**Substitution energy and maximum gap near the Fermi level of point defects in crystals that contain sulfur**

The table lists the substitution energy and maximum gap near the Fermi level of 12 point defects in crystals that contain sulfur, calculated with PBE+D3(BJ) in VASP 6.6.1.

| crystal | crystal structure | defect | substitution energy (eV) | max. gap near the Fermi level (eV) |
|---|---|---|---|---|
| Mo4Te3Se2S3 | P3m1 | Re-doped, cell of 36 atoms | 1.223 | 0.2 |
| WMoTeS3 | P3m1 | Sb-doped, cell of 24 atoms | 0.861 | 0.3 |
| ZrS2 | CdI2 type | P-doped, cell of 27 atoms | 2.641 | 0.3 |
| SnSeS | P3m1 | P-doped, cell of 27 atoms | 1.806 | 0.3 |
| W3MoSe3S5 | P3m1 | As-doped, cell of 36 atoms | 1.461 | 0.4 |
| MoS2 | P6_3/mmc | Sc-doped, +0.75% biaxial strain in the (0001) plane, cell of 24 atoms | 0.722 | 0.4 |
| WMo3Se2S6 | P3m1 | Br-doped, cell of 36 atoms | 1.214 | 0.4 |
| W2TeS3 | Pmn2_1 | Br-doped, cell of 24 atoms | 0.520 | 0.5 |
| WS2 | P6_3/mmc | Ta-doped, cell of 24 atoms | -0.636 | 0.7 |
| Hf4SeS7 | P3m1 | Cl-doped, cell of 36 atoms | -0.080 | 0.8 |
| PtSn3Se2S6 | Cm | I-doped, cell of 24 atoms | 0.312 | 0.9 |
| Al2Cu2Bi2S3Cl8 | P6_3/m | Pb-doped, cell of 34 atoms | -0.272 | 1.0 |

Of the crystals listed, Pb-doped Al2Cu2Bi2S3Cl8 has the largest maximum gap near the Fermi level, at 1.0 eV, and Re-doped Mo4Te3Se2S3 the smallest, at 0.2 eV. Where the substitution energy is higher, the maximum gap near the Fermi level is usually smaller. As-doped W3MoSe3S5 runs against this: its substitution energy is higher than that of Sb-doped WMoTeS3 (1.461 eV against 0.861 eV), yet its maximum gap near the Fermi level is larger (0.4 eV against 0.3 eV). P-doped ZrS2 and Re-doped Mo4Te3Se2S3 form a further exception: P-doped ZrS2 has the higher substitution energy (2.641 eV against 1.223 eV), yet its maximum gap near the Fermi level is larger than that of Re-doped Mo4Te3Se2S3 (0.3 eV against 0.2 eV). The defects are neutral, and their energies are for atoms exchanged with the pure elements.